**Crystals of three elements compared by minimum optical phonon frequency, maximum zone-centre phonon frequency without LO shift and mean nearest-neighbour distance**

Using PBEsol in the unnamed plane-wave code, we computed the minimum optical phonon frequency, maximum zone-centre phonon frequency without LO shift and mean nearest-neighbour distance of 9 crystals of three elements. The table summarizes what came out.

| crystal | min. optical phonon at Γ (cm⁻¹) | max. phonon at Γ, no LO shift (cm⁻¹) | mean nearest-neighbour distance (Å) |
|---|---|---|---|
| NbNF (Cmmm) | −72 | 829.52 | 2.0401 |
| Zr3MoN4 (Cmmm) | −42 | 552.31 | 2.2356 |
| In5Sb2P3 (I-4m2) | 34 | 298.80 | 2.6214 |
| MgZnTe2 (Pmc2_1) | 36 | 258.49 | 2.6684 |
| ThCs2F6 (P-62m) | 38 | 438.02 | 2.4735 |
| Nb4Ag2O11 (C2/m) | 56 | 951.85 | 1.8924 |
| Al2Ga3P5 (R3m) | 56 | 461.88 | 2.3588 |
| CaCuP (P6_3/mmc) | 103 | 310.69 | 2.5368 |
| CoCuSi2 (Pmc2_1) | 154 | 406.63 | 2.2758 |

The table shows an inverse tendency between mean nearest-neighbour distance and maximum zone-centre phonon frequency without LO shift. A larger mean nearest-neighbour distance mostly comes with a lower maximum zone-centre phonon frequency without LO shift. When ThCs2F6 and CoCuSi2 are compared, the tendency is reversed: ThCs2F6 has the larger mean nearest-neighbour distance, 2.4735 Å against 2.2758 Å, yet its maximum zone-centre phonon frequency without LO shift is higher, 438.02 cm⁻¹ against 406.63 cm⁻¹. The largest mean nearest-neighbour distance in the table belongs to MgZnTe2, and the smallest mean nearest-neighbour distance belongs to Nb4Ag2O11.

A reminder for anyone new to these tables: phonon frequencies printed as negative numbers are imaginary frequencies. Their presence tells us that the structure is not stable in this form.